We now look at 18 films with (11-20) faces. Their electron affinity, ionisation energy and band gap, as given below, come from PBEsol calculations carried out in GPAW 26.7.0. Before these calculations, the structures were relaxed with a different method, PBE.

```
crystal	crystal structure	film	electron affinity (eV)	ionisation energy (eV)	band gap (eV)
BN(11-20)	wurtzite	6.4 Å	2.9	6.427	3.6
Si3Ge(11-20)	P3m1	3.9 Å, H-capped	2.6	5.489	2.9
Be2Cd2TeS3(11-20)	P3m1	3.9 Å	3.1	5.931	2.9
MgCd3Te2Se2(11-20)	P3m1	4.5 Å	3.3	5.810	2.5
ZnCdSe2(11-20)	P3m1	4.2 Å	3.7	6.039	2.3
MgCdSe2(11-20)	P3m1	6.5 Å	3.9	6.021	2.1
MgZnO2(11-20)	P3m1	8.2 Å	3.8	5.838	2.0
AlBPN(11-20)	P3m1	7.9 Å	3.5	5.200	1.7
GaInP2(11-20)	P3m1	8.1 Å	3.8	5.467	1.6
ZnCdO2(11-20)	P3m1	3.4 Å	4.4	5.964	1.5
Cd2TeS(11-20)	R3m	8.9 Å	4.3	5.594	1.3
InBP2(11-20)	R3m	3.7 Å	4.3	5.389	1.1
Sn3Te2Se(11-20)	P-3m1	4.5 Å	3.6	4.685	1.1
GeTe(11-20)	R3m	12.7 Å	4.0	4.732	0.7
GaInSb2(11-20)	P3m1	6.8 Å	4.4	4.958	0.6
LiNbO2(11-20)	P6_3/mmc	7.3 Å	2.7	3.128	0.4
Mg4SiGe(11-20)	R-3m	9.0 Å	3.5	3.865	0.4
CaGa2As2(11-20)	R-3m	8.1 Å	3.5	3.753	0.2
```

For the ionisation energy, the two extremes are BN(11-20), at 6.427 eV, and LiNbO2(11-20), at 3.128 eV. Crystals with a larger band gap mostly have a higher ionisation energy as well, although this is a tendency rather than a strict rule. Not every pair follows this. Although Si3Ge(11-20) has a larger band gap than ZnCdO2(11-20) (2.9 eV against 1.5 eV), its ionisation energy is lower (5.489 eV against 5.964 eV). For the 6 crystals that contain cadmium, the mean ionisation energy comes to 5.893 eV. The remaining crystals average 4.911 eV.